Volume per atom, maximum zone-centre phonon frequency without LO shift and Debye temperature of crystals of space group P3m1 that contain copper

This table covers volume per atom, maximum zone-centre phonon frequency without LO shift and Debye temperature for 11 crystals of space group P3m1 that contain copper. The numbers come from calculations. They were run in SevenNet 0.13.0 with SevenNet-0.

```
crystal     volume per atom (Å³)  max. phonon at Γ, no LO shift (cm⁻¹)  elastic Debye temperature (K)
AlCoCu                    12.327                                   375                            410
Al3CoCu                   14.160                                   320                            404
Al2NiCu                   13.533                                   385                            366
AlCuO2                    11.295                                   818                            354
MgZnCu2O4                 11.965                                   512                            327
NiCu2Pt                   12.818                                   257                            299
Al6NiCuPt2                15.406                                   318                            292
Cu2AgRu                   14.040                                   239                            216
CdCu3S4                   19.404                                   294                            213
Al3CuAg                   16.607                                   290                            169
Hf2AlCu                   18.491                                   270                            145
```

There is an inverse trend here. Where the Debye temperature is higher, the volume per atom is mostly smaller. Al3CoCu and MgZnCu2O4 break this trend. Al3CoCu has the higher Debye temperature of the two, 404 K against 327 K. Yet its volume per atom is larger: 14.160 Å³ against 11.965 Å³. AlCoCu has the highest Debye temperature in the table, at 410 K. Hf2AlCu has the lowest, at 145 K.